### Substitution energy, change in volume per atom and distance to the site's neighbours in a set of niobium-doped crystals

I used UPET with PET-OMat-S to calculate the substitution energy, change in volume per atom and distance to the site's neighbours of 11 niobium-doped crystals, and the table lists the results.

| crystal | crystal structure | defect | substitution energy (eV) | change in volume (%) | mean distance to neighbours (Å) |
|---|---|---|---|---|---|
| SiO2 | P4_2/mnm | Nb-doped, cell of 24 atoms | 2.90 | 7.23 | 2.007 |
| ZrHfTi2O8 | Imm2 | Nb-doped, cell of 36 atoms | 1.24 | 1.20 | 2.026 |
| HfTiN | Cmmm | Nb-doped, cell of 24 atoms | 0.42 | -0.67 | 2.210 |
| TaMoN2 | P-6m2 | Nb-doped, cell of 36 atoms | 0.04 | 0.07 | 2.238 |
| ReMoTe2S2 | Imm2 | Nb-doped, cell of 24 atoms | -0.21 | 1.30 | 2.408 |
| Ir | fcc | Nb-doped, cell of 36 atoms | -1.84 | 0.59 | 2.749 |
| HfTiSi4 | F222 | Nb-doped, cell of 36 atoms | -0.13 | 0.17 | 2.774 |
| VPt3 | Cu3Au type | Nb-doped, cell of 32 atoms | -0.51 | 1.07 | 2.793 |
| ZrHfSn | P-62m | Nb-doped, cell of 27 atoms | 0.42 | -0.62 | 2.827 |
| ZrGa3 | I4/mmm | Nb-doped, cell of 36 atoms | 0.94 | -0.99 | 2.905 |
| ZrV2 | cubic Laves | Nb-doped, cell of 24 atoms | -0.19 | -0.94 | 3.037 |

The table shows a general trend of smaller changes in volume per atom in crystals with larger distances to the site's neighbours. Nb-doped VPt3 does not fit this tendency: its distance to the site's neighbours is larger than that of Nb-doped HfTiN (2.793 Å against 2.210 Å), yet its change in volume per atom is larger (1.07 % against -0.67 %). At 7.23 %, the change in volume per atom of Nb-doped SiO2 is the largest in the set. The smallest change in volume per atom belongs to Nb-doped ZrGa3, with -0.99 %. Nb-doped SiO2 and Nb-doped ZrHfTi2O8 are almost alike in distance to the site's neighbours, at 2.007 Å and 2.026 Å, while their change in volume per atom differs clearly, being 7.23 % for Nb-doped SiO2 and 1.20 % for Nb-doped ZrHfTi2O8.